Worked example: minimum direct gaps of crystals with the antifluorite structure

This table gives calculated values of minimum direct gaps for 6 crystals with the antifluorite structure. The calculations were done with GLLB-SC in GPAW. The crystal structures used here had already been relaxed with PBE, which is a different method. Unlike the other columns, the mean atomic mass is simply worked out from the formula of each crystal.

```
crystal,mean atomic mass (u),minimum direct gap (eV)
Na2Te,58,4.47
Li2Te,47,5.15
Na2S,26,5.60
Li2Se,31,5.79
Li2S,15,6.95
Li2O,10,8.96
```

The minimum direct gap ranges from 4.47 eV for Na2Te up to 8.96 eV for Li2O. As a rule, crystals with a higher mean atomic mass have a smaller minimum direct gap, though there are exceptions. Compared with Na2S, Li2Se has the higher mean atomic mass (31 u against 26 u), yet its minimum direct gap of 5.79 eV is larger than the 5.60 eV of Na2S. For Li2O 8.96 eV, Li2S 6.95 eV, Li2Se 5.79 eV, Li2Te 5.15 eV, where a single element moves down its group, the minimum direct gap falls steadily from one crystal to the next.